**Computed bulk modulus, formation energy, mean nearest-neighbour distance and Debye temperature for selected crystals that contain tungsten**

The values in the table were not taken from experiment but calculated with PET-OMat-S in UPET: they gave the bulk modulus, formation energy, mean nearest-neighbour distance and Debye temperature of 8 crystals that contain tungsten.

| crystal | structure | bulk modulus (GPa) | formation energy (eV/atom) | mean nearest-neighbour distance (Å) | elastic Debye temperature (K) |
|---|---|---|---|---|---|
| RhIrWMo | Pmmm | 297.47 | −0.2457 | 2.76 | 420.28 |
| TaWSi3Ge | Amm2 | 183.69 | −0.2585 | 2.67 | 503.49 |
| TaW2Si3Ge3 | I4mm | 179.17 | −0.1559 | 2.67 | 478.16 |
| WSiGe | Cm | 185.78 | −0.1051 | 2.63 | 480.11 |
| Co3Ir3W2 | Amm2 | 298.82 | −0.2200 | 2.59 | 420.08 |
| Ti2TaAl2W3 | C2 | 176.77 | −0.1446 | 2.59 | 331.87 |
| NiW | Pmm2 | 243.78 | 0.0841 | 2.57 | 313.95 |
| Ti2TaWN2 | P4mm | 210.97 | −0.5603 | 2.19 | 417.37 |

We found no clear connection between bulk modulus and Debye temperature among these crystals. Of all entries, Co3Ir3W2 had the highest bulk modulus (298.82 GPa) and Ti2TaAl2W3 the lowest bulk modulus (176.77 GPa). For the 4 entries that contain tantalum, the mean bulk modulus came to 187.65 GPa, whereas the other entries gave 256.46 GPa. The crystals TaW2Si3Ge3 and Ti2TaAl2W3 had nearly the same bulk modulus, 179.17 GPa and 176.77 GPa, but clearly different Debye temperatures, 478.16 K and 331.87 K.